Here are the change in volume per atom and distance to the site's neighbours of 6 point defects in crystals that contain molybdenum. None of these values is taken from experiment: each comes from my own vdW-DF-C09 calculation in SIESTA.

| crystal | crystal structure | defect | change in volume (%) | mean distance to neighbours (Å) |
|---|---|---|---|---|
| Mo2TeSeS2 | P3m1 | Bi-doped, cell of 24 atoms | 0.2 | 2.8982 |
| VMoS4 | P-3m1 | 4.17% P | -0.4 | 2.3732 |
| Mo2SeS3 | P3m1 | 8.33% P | -0.9 | 2.4307 |
| WMoSe3S | P3m1 | P-doped, −2% biaxial strain in the (0001) plane, cell of 24 atoms | -1.7 | 2.4228 |
| Mo2TeSe2S | P3m1 | 25% Br | 1.2 | 2.7068 |
| VWMo2S8 | Pmm2 | 12.5% As | 0.5 | 2.6155 |

Crystals with a larger change in volume per atom mostly have a larger distance to the site's neighbours as well. One counterexample is VMoS4 with 4.17% P compared with Mo2SeS3 with 8.33% P. Its change in volume per atom is larger (-0.4 % versus -0.9 %), while its distance to the site's neighbours is smaller (2.3732 Å versus 2.4307 Å). The distance to the site's neighbours ranges from 2.3732 Å for VMoS4 with 4.17% P up to 2.8982 Å for Bi-doped Mo2TeSeS2.